### Calculated net spin moments per atom for crystals that contain nickel

Listed below are 6 crystals that contain nickel together with their net spin moments per atom. The values come from r2SCAN calculations performed in VASP. The geometries were taken from an earlier relaxation performed with PBE+U. The mean atomic mass column follows from the formula of each crystal and is included for reference.

| crystal | structure | net moment per atom (μB) | mean atomic mass (u) |
|---|---|---|---|
| Li3FeNi2O6 | C2/m | 0.58 | 24.2 |
| Rb3V2NiO8 | P-3m1 | 0.21 | 38.9 |
| RbZn3NiF9 | P-6c2 | 0.14 | 36.5 |
| Ni4Sn2As2O13 | Imm2 | 0.00 | 39.5 |
| Ni2SeO4 | P4_122 | 0.00 | 37.2 |
| NiPb2B2O6 | P2_1/c | 0.00 | 53.7 |

The mean atomic masses and net spin moments per atom broadly run against each other: where the mean atomic mass is higher, the net spin moment per atom is mostly smaller. The trend does not hold for Rb3V2NiO8 and RbZn3NiF9. Although the mean atomic mass of Rb3V2NiO8 is higher (38.9 u compared with 36.5 u), its net spin moment per atom of 0.21 μB is larger than the 0.14 μB of RbZn3NiF9.